Calculations with PBE in VASP give the density of states near the Fermi level and mean nearest-neighbour distance of the 16 crystals that contain arsenic listed in the table below.

| crystal | structure | DOS within 0.2 eV of the Fermi level (states/eV per atom) | mean nearest-neighbour distance (Å) |
|---|---|---|---|
| HgSiBiAs | R3m | 0.58 | 2.62 |
| In2SbAs3 | P-6m2 | 0.47 | 2.90 |
| Cd2AsI | R-3m | 0.24 | 2.93 |
| Ga4As3N | R3m | 0.08 | 2.29 |
| VMoAs2 | P-3m1 | 0.59 | 2.52 |
| Ga2InBiAs2 | P3m1 | 0.20 | 2.61 |
| Ta5As4 | I4/m | 0.36 | 2.67 |
| Ga4Sb3As | P3m1 | 0.04 | 2.61 |
| Al3Ga2AsN4 | R3m | 0.14 | 1.98 |
| VAs | Pnma | 0.60 | 2.43 |
| CsKCr4As4 | C2/m | 0.35 | 2.62 |
| YSc2Al2As5 | R3m | 0.18 | 2.70 |
| Al2AsN | R3m | 0.16 | 2.07 |
| LiPd2As | Heusler | 0.52 | 2.66 |
| NiAs | rock salt | 0.64 | 2.46 |
| MoAs | P6_3/mmc | 0.50 | 2.56 |

The mean nearest-neighbour distance spans a range from 1.98 Å for Al3Ga2AsN4 up to 2.93 Å for Cd2AsI. The density of states near the Fermi level and the mean nearest-neighbour distance do not appear to be related in any clear way for these crystals. It should be kept in mind that such calculations say nothing about whether each of these crystals can actually be made. Some of them exist only on paper.